What follows are 9 crystals of three elements with their elastic constant C11 and static permittivity. Every value comes from our own PBE+D3(BJ) calculations in VASP.

<table>
<tr><th>crystal</th><th>C11 (GPa)</th><th>static relative permittivity</th></tr>
<tr><td>ZrHfS4 (P-3m1)</td><td>142.67</td><td>34</td></tr>
<tr><td>Be3CS (P3m1)</td><td>288.23</td><td>15</td></tr>
<tr><td>ScGaO3 (P3m1)</td><td>290.77</td><td>13</td></tr>
<tr><td>HfCdBr6 (R3)</td><td>28.26</td><td>9</td></tr>
<tr><td>MoTeSe (R3m)</td><td>159.49</td><td>18</td></tr>
<tr><td>MoSeS (P-3m1)</td><td>207.35</td><td>14</td></tr>
<tr><td>CdGeCl6 (R3)</td><td>38.90</td><td>7</td></tr>
<tr><td>PtSnS4 (P-3m1)</td><td>165.82</td><td>17</td></tr>
<tr><td>Li2MgO2 (P-3m1)</td><td>248.60</td><td>8</td></tr>
</table>

As far as this table goes, the static permittivity and the elastic constant C11 are not related in any obvious way. The highest static permittivity belongs to ZrHfS4, with 34, and the lowest static permittivity to CdGeCl6, with 7. For the 4 entries that contain sulfur, the mean static permittivity comes to 20. For all other entries it is 11.